# Films with (0001) faces and their surface energy and mean nearest-neighbour distance

Each row of the table is one of 17 films with (0001) faces. The columns give the surface energy and mean nearest-neighbour distance from SevenNet-l3i5 calculations. SevenNet was used for all of them.

```
crystal         crystal structure    film  surface energy (J/m²)  mean nearest-neighbour distance (Å)
Si3N4(0001)                P6_3/m   4.4 Å                    2.8                               1.6711
AlGaO3(0001)                  R-3   4.4 Å                    1.0                               1.8214
Ga2O3(0001)                  R-3c   6.7 Å                    0.8                               1.8825
InCu3O2(0001)                R-3m  16.2 Å                    0.2                               1.9288
Ti2O3(0001)                  R-3c   6.9 Å                    1.2                               1.9388
Li2MnO2(0001)               P-3m1  10.5 Å                    0.5                               2.0381
Ni3S2(0001)                   R32   7.1 Å                    0.9                               2.2134
Lu2O3(0001)                 P-3m1  16.9 Å                    0.8                               2.2229
Co(0001)                      hcp  17.8 Å                    1.7                               2.4563
Al2Ni9Ge(0001)              P-3m1  12.2 Å                    1.9                               2.4836
WSiGe(0001)                P3_212   6.7 Å                    1.3                               2.5169
Co2Ru(0001)             CdI2 type  12.2 Å                    3.7                               2.5456
Ni3Sn(0001)              P6_3/mmc   8.4 Å                    1.3                               2.5471
TaGe2(0001)                P6_222  13.5 Å                    1.3                               2.6886
Ti3Sn(0001)              P6_3/mmc   4.7 Å                    1.0                               2.6995
Nb3Te4(0001)               P6_3/m   7.2 Å                    0.6                               2.7446
Na3Bi(0001)              P6_3/mmc   9.6 Å                    0.2                               3.1619
```

Of all crystals in the table, Na3Bi(0001) has the largest mean nearest-neighbour distance, at 3.1619 Å. The smallest mean nearest-neighbour distance belongs to Si3N4(0001), at 1.6711 Å. Compare the mean nearest-neighbour distance with the surface energy. No clear pattern connects the two in this table. Co2Ru(0001) and Ni3Sn(0001) are a useful pair. They share nearly the same mean nearest-neighbour distance (2.5456 Å and 2.5471 Å). Yet their surface energy is clearly different (3.7 J/m² and 1.3 J/m²).